We consider here 6 crystals that contain lead, whose mean nearest-neighbour distance, formation energy and density were computed with PET-OMAD-S in UPET and are listed in the table that follows.

```
crystal,mean nearest-neighbour distance (Å),formation energy (eV/atom),density (g/cm³)
Si3Ge5Pb2 (Imm2),2.46,0.162,5.8
CdPbSe2 (P-4m2),2.72,-0.392,6.0
HgPb3Se4 (P-43m),2.77,-0.247,6.6
SnPb3Te2Se2 (Cm),2.99,-0.408,7.8
CdPbTe2 (P4/mmm),3.12,-0.279,7.9
SnPb3Te4 (R3m),3.18,-0.350,7.9
```

The mean nearest-neighbour distance and the density broadly rise together: where the one is larger, the other is usually higher as well. The 3 crystals that contain tellurium have a mean density of 7.9 g/cm³, the remainder one of 6.1 g/cm³.